Crystals that contain tungsten: Young's modulus and volume per atom

The table below lists the calculated Young's modulus and volume per atom of 13 crystals that contain tungsten, obtained with SevenNet-0 in SevenNet.

| crystal | structure | Young's modulus (GPa) | volume per atom (Å³) |
|---|---|---|---|
| VWN2 | Imm2 | 305 | 9.58 |
| CrWMo2N4 | P-3m1 | 231 | 9.88 |
| VWC2 | P-6m2 | 312 | 9.89 |
| TiWC2 | P4/mmm | 255 | 10.31 |
| Hf2VWC4 | C2/m | 263 | 11.08 |
| Fe8ReW3 | P3m1 | 217 | 12.03 |
| W2Mo4Si3C3 | P321 | 186 | 12.91 |
| Cr5W2 | C2/m | 71 | 13.06 |
| W2Si3Ge | Amm2 | 156 | 14.13 |
| NbW2Si6 | Fmmm | 170 | 14.17 |
| WGeO5 | Pmc2_1 | 60 | 14.92 |
| TaW2Mo | F-43m | 119 | 16.54 |
| W2GeSnO10 | Pm | 48 | 18.20 |

The Young's modulus ranges from 48 GPa for W2GeSnO10 up to 312 GPa for VWC2. Volume per atom and Young's modulus tend to move in opposite directions here, a larger volume per atom mostly coming with a lower Young's modulus. Against the tendency, Hf2VWC4 combines a larger volume per atom than CrWMo2N4 (11.08 Å³ against 9.88 Å³) with a Young's modulus that is higher (263 GPa against 231 GPa). For W2Mo4Si3C3 the volume per atom is 12.91 Å³, for Cr5W2 it is 13.06 Å³, nearly equal. Their Young's modulus, however, is 186 GPa and 71 GPa respectively. Splitting the table helps. For the 3 crystals that contain vanadium, the mean Young's modulus is 293 GPa, and for the remaining ones it is 151 GPa.